# Calculated values of formation energy, maximum zone-centre phonon frequency without LO shift, lattice parameter a and density for crystals with the cubic perovskite structure that contain hydrogen

The table collects the calculated formation energy, maximum zone-centre phonon frequency without LO shift, lattice parameter a and density of 8 crystals with the cubic perovskite structure that contain hydrogen, obtained with PET-OMat-S as implemented in UPET.

```
crystal  formation energy (eV/atom)  max. phonon at Γ, no LO shift (cm⁻¹)   a (Å)  density (g/cm³)
KCuH3                          0.03                                977.23  3.7238            3.398
SrCuH3                        -0.32                                976.48  3.7626            4.807
LiSrH3                        -0.53                               1073.76  3.8028            2.947
KCrH3                          0.00                               1011.84  3.8979            2.639
SrAuH3                        -0.31                                915.66  3.9654            7.659
SrInH3                         0.06                                293.68  4.2499            4.445
KSnH3                          0.09                                529.60  4.3694            3.202
KSrH3                          0.05                               1243.74  4.6217            2.182
```

An inverse relation between density and maximum zone-centre phonon frequency without LO shift is seen: the crystals with a higher density mostly show a lower maximum zone-centre phonon frequency without LO shift. Counter to the trend, SrCuH3 shows a maximum zone-centre phonon frequency without LO shift of 976.48 cm⁻¹, which is higher than the 529.60 cm⁻¹ found for KSnH3, even though SrCuH3 has the higher density (4.807 g/cm³ against 3.202 g/cm³).

SrAuH3 and SrInH3 likewise run counter to the trend, since for SrAuH3 a higher density (7.659 g/cm³ versus 4.445 g/cm³) is accompanied by a higher maximum zone-centre phonon frequency without LO shift (915.66 cm⁻¹ versus 293.68 cm⁻¹). Values of the maximum zone-centre phonon frequency without LO shift range from 293.68 cm⁻¹ for SrInH3 to 1243.74 cm⁻¹ for KSrH3.